**Calculated band gap and mean nearest-neighbour distance for crystals of space group R-3m**

This table lists the band gap and mean nearest-neighbour distance of 9 crystals of space group R-3m, calculated with PBE+D3 in SIESTA 5.4.2. The mean atomic mass is not a calculated result. It follows directly from the chemical formula.

| crystal | band gap (eV) | mean atomic mass (u) | mean nearest-neighbour distance (Å) |
|---|---|---|---|
| NaBiS2 | 1.5 | 74.0 | 2.8796 |
| RbLaO2 | 3.5 | 64.1 | 2.5982 |
| KLaO2 | 3.8 | 52.5 | 2.5624 |
| Mg2AsBr | 0.6 | 50.9 | 2.7524 |
| NaLaO2 | 4.0 | 48.5 | 2.4902 |
| Mg8As4BrCl3 | 0.6 | 42.5 | 2.7219 |
| Mg2AsCl | 0.6 | 39.7 | 2.7176 |
| NaAlO2 | 5.0 | 20.5 | 2.0433 |
| B6P | 2.4 | 13.7 | 1.7765 |

As a tendency, the mean nearest-neighbour distance is smaller for crystals whose band gap is larger. The tendency does not hold for NaBiS2 and Mg8As4BrCl3. Although the band gap of NaBiS2 is larger (1.5 eV compared with 0.6 eV), its mean nearest-neighbour distance, 2.8796 Å, is larger than that of Mg8As4BrCl3, 2.7219 Å. The band gap falls steadily down the group in the series NaLaO2 4.0 eV, KLaO2 3.8 eV, RbLaO2 3.5 eV. The mean band gap is 4.1 eV for the 4 crystals that contain oxygen and 1.1 eV for the rest of the table.